**Density of states near the Fermi level and work function of films that contain aluminium**

We calculate the density of states near the Fermi level and work function of 13 films that contain aluminium with optB88-vdW, using SIESTA 5.4.2, and collect the results in the table below. All structures come from a prior relaxation with PBEsol.

```json
[
  {"crystal": "Al2Ni(100)", "crystal structure": "–", "film": "8 Å, Al at the surface", "DOS within 0.2 eV of the Fermi level (states/eV per atom)": 0.32, "work function (eV)": 4.46},
  {"crystal": "Al2Cu2Sn(010)", "crystal structure": "–", "film": "9 Å, Sn at the surface", "DOS within 0.2 eV of the Fermi level (states/eV per atom)": 0.36, "work function (eV)": 4.18},
  {"crystal": "Al3Cu2Ir(010)", "crystal structure": "Cmmm", "film": "6.3 Å", "DOS within 0.2 eV of the Fermi level (states/eV per atom)": 0.36, "work function (eV)": 4.69},
  {"crystal": "Al3Cu2(010)", "crystal structure": "–", "film": "9 Å, Al at the surface", "DOS within 0.2 eV of the Fermi level (states/eV per atom)": 0.37, "work function (eV)": 4.05},
  {"crystal": "Al2InCu2(010)", "crystal structure": "–", "film": "9 Å, In at the surface", "DOS within 0.2 eV of the Fermi level (states/eV per atom)": 0.37, "work function (eV)": 3.97},
  {"crystal": "AlPd(110)", "crystal structure": "CsCl type", "film": "8.6 Å", "DOS within 0.2 eV of the Fermi level (states/eV per atom)": 0.39, "work function (eV)": 4.69},
  {"crystal": "MgAl2Cu2(010)", "crystal structure": "–", "film": "9 Å, Mg at the surface", "DOS within 0.2 eV of the Fermi level (states/eV per atom)": 0.40, "work function (eV)": 3.34},
  {"crystal": "Al2NiRh(110)", "crystal structure": "P4/mmm", "film": "10.4 Å", "DOS within 0.2 eV of the Fermi level (states/eV per atom)": 0.46, "work function (eV)": 4.70},
  {"crystal": "Al3Ni(010)", "crystal structure": "Pnma", "film": "7.3 Å", "DOS within 0.2 eV of the Fermi level (states/eV per atom)": 0.48, "work function (eV)": 3.70},
  {"crystal": "Al6Co(100)", "crystal structure": "I4/mmm", "film": "5.6 Å", "DOS within 0.2 eV of the Fermi level (states/eV per atom)": 0.49, "work function (eV)": 4.05},
  {"crystal": "Al2CoNi(100)", "crystal structure": "P2_1", "film": "13.7 Å", "DOS within 0.2 eV of the Fermi level (states/eV per atom)": 0.64, "work function (eV)": 4.49},
  {"crystal": "TiAlRu2(110)", "crystal structure": "Heusler", "film": "6.4 Å", "DOS within 0.2 eV of the Fermi level (states/eV per atom)": 0.66, "work function (eV)": 4.55},
  {"crystal": "AlNi3(111)", "crystal structure": "Cu3Au type", "film": "4.1 Å", "DOS within 0.2 eV of the Fermi level (states/eV per atom)": 1.20, "work function (eV)": 4.77}
]
```

Sorting by density of states near the Fermi level does not bring the work function values into any clear order.